The table below lists the change in volume per atom and distance to the site's neighbours of 9 point defects in crystals that contain oxygen, all calculated with MACE-MPA-0 in MACE 0.3.16.

```
crystal    crystal structure                                              defect  change in volume (%)  mean distance to neighbours (Å)
HfSiO4              I4_1/amd                                              25% Na                 4.274                            2.369
BaCu2O2             I4_1/amd                           S-doped, cell of 30 atoms                 3.760                            2.109
InCu3O2                 R-3m                                            8.33% Pb                 2.832                            2.497
Ba2ZnTeO6              Fm-3m                          Au-doped, cell of 40 atoms                 2.317                            2.236
BeO                 wurtzite  6.25% Li, +2.4% biaxial strain in the (0001) plane                 1.237                            1.882
MgZnO2                   R3m     7.14% F, +3% biaxial strain in the (0001) plane                 0.995                            2.234
Ta2O5                   C2/c                                                5% N                 0.969                            1.907
Na2NiO2                 Immm   14.3% Al, −0.5% biaxial strain in the (100) plane                 0.310                            1.841
YAl3O6                    R3                          Hf-doped, cell of 40 atoms                -0.148                            2.046
```

There is a general tendency for the change in volume per atom to be larger where the distance to the site's neighbours is larger, with some exceptions. Au-doped Ba2ZnTeO6 doesn't fit that tendency. Its distance to the site's neighbours is larger than that of S-doped BaCu2O2 (2.236 Å against 2.109 Å), yet its change in volume per atom is smaller (2.317 % against 3.760 %). At the top end for change in volume per atom is HfSiO4 with 25% Na with 4.274 %. At the bottom is Hf-doped YAl3O6 with -0.148 %.